A table of work function and density of states near the Fermi level for films with (111) faces

All of the numbers in the following table come from calculations with PBE, run in PySCF 2.15.1. They give the work function and density of states near the Fermi level of 10 films with (111) faces. The structures used here were not relaxed with the same method but had been relaxed beforehand with PBEsol.

| crystal | crystal structure | film | work function (eV) | DOS within 0.2 eV of the Fermi level (states/eV per atom) |
|---|---|---|---|---|
| Zr(111) | fcc | 5.1 Å | 4.319 | 1.9 |
| Pt(111) | fcc | 20.5 Å | 5.682 | 1.8 |
| Ir(111) | fcc | 6.6 Å | 1.876 | 1.3 |
| Mo(111) | bcc | 5.4 Å | 4.089 | 1.3 |
| Ta(111) | bcc | 7.6 Å | 3.860 | 1.2 |
| PtRu3(111) | Cu3Au type | 6.6 Å | 5.169 | 1.2 |
| CoSi2(111) | – | 9 Å, Si at the surface | 5.174 | 0.7 |
| W(111) | bcc | 14.6 Å | 4.139 | 0.4 |
| Al3Rh(111) | Cu3Au type | 4.4 Å | 4.749 | 0.4 |
| Cu(111) | – | 8 Å, Cu at the surface | 4.824 | 0.3 |

It is worth checking whether the density of states near the Fermi level and the work function are related, but in this table there is no clear connection between them. If we sort the table by density of states near the Fermi level, Zr(111) comes out on top with 1.9 states/eV per atom, and Cu(111) sits at the bottom with 0.3 states/eV per atom.